For 14 crystals that contain caesium, we report the band gaps as obtained from calculations with G0W0@PBE, run in ABINIT. The crystal structures used here had already been relaxed with PBE before these calculations were run. No calculation is needed for the mean atomic mass, which is obtained from the composition given by the formula.

```
crystal                     band gap (eV)  mean atomic mass (u)
CsBr (CsCl type)                    6.401                 106.4
CsRbICl (P4mm)                      6.279                  95.2
CsSrBr3 (P1)                        6.250                  92.0
CsCdF3 (cubic perovskite)           6.006                  60.5
CsTlCl2 (P-3m1)                     5.596                 102.0
Cs2IBr (P4/mmm)                     5.510                 118.2
CsI (CsCl type)                     5.493                 129.9
CsNaHI (P4mm)                       5.064                  71.0
CsGeCl3 (R3m)                       3.762                  62.4
CsAu3O2 (P-3m1)                     3.298                 126.0
CsNaSe (P4/nmm)                     3.219                  78.3
CsSnI2Cl (Pmmm)                     2.653                 108.2
CsSnBr3 (cubic perovskite)          1.288                  98.3
Cs2Na2PBr (P4mm)                    0.848                  70.4
```

The band gap is largest for CsBr, with 6.401 eV, and smallest for Cs2Na2PBr, with 0.848 eV. In this table, the band gap and the mean atomic mass show no clear relation to each other. The band gap hardly separates CsTlCl2 (5.596 eV) from CsI (5.493 eV), while the mean atomic mass does: 102.0 u against 129.9 u. The 3 crystals that contain sodium have a mean band gap of 3.044 eV, compared with 4.776 eV for the rest.